Table of density of states near the Fermi level and work function: films that contain titanium

The table below gives the density of states near the Fermi level and work function of 6 films that contain titanium. All values were calculated with BLYP in SIESTA. Structural relaxation was done beforehand, with r2SCAN.

```json
[
  {"crystal": "Ti2N(001)", "crystal structure": "rutile", "film": "6.0 Å", "DOS within 0.2 eV of the Fermi level (states/eV per atom)": 1.044, "work function (eV)": 2.24},
  {"crystal": "HfTiCN(110)", "crystal structure": "P4/mmm", "film": "8.8 Å", "DOS within 0.2 eV of the Fermi level (states/eV per atom)": 0.245, "work function (eV)": 2.65},
  {"crystal": "Ti5MoN6(100)", "crystal structure": "C2/m", "film": "13.4 Å", "DOS within 0.2 eV of the Fermi level (states/eV per atom)": 0.469, "work function (eV)": 2.81},
  {"crystal": "ZrTi2N3(10-10)", "crystal structure": "P-3m1", "film": "5.3 Å", "DOS within 0.2 eV of the Fermi level (states/eV per atom)": 0.545, "work function (eV)": 3.30},
  {"crystal": "TiNbO4(100)", "crystal structure": "I-4m2", "film": "7.8 Å", "DOS within 0.2 eV of the Fermi level (states/eV per atom)": 0.392, "work function (eV)": 3.44},
  {"crystal": "TiTaSi2(11-20)", "crystal structure": "R-3m", "film": "7.1 Å", "DOS within 0.2 eV of the Fermi level (states/eV per atom)": 0.782, "work function (eV)": 3.97}
]
```

Sorting the crystals by work function does not bring the density of states near the Fermi level into any recognisable order. No crystal in the table exceeds the work function of TiTaSi2(11-20), which is 3.97 eV, and none falls below that of Ti2N(001), which is 2.24 eV.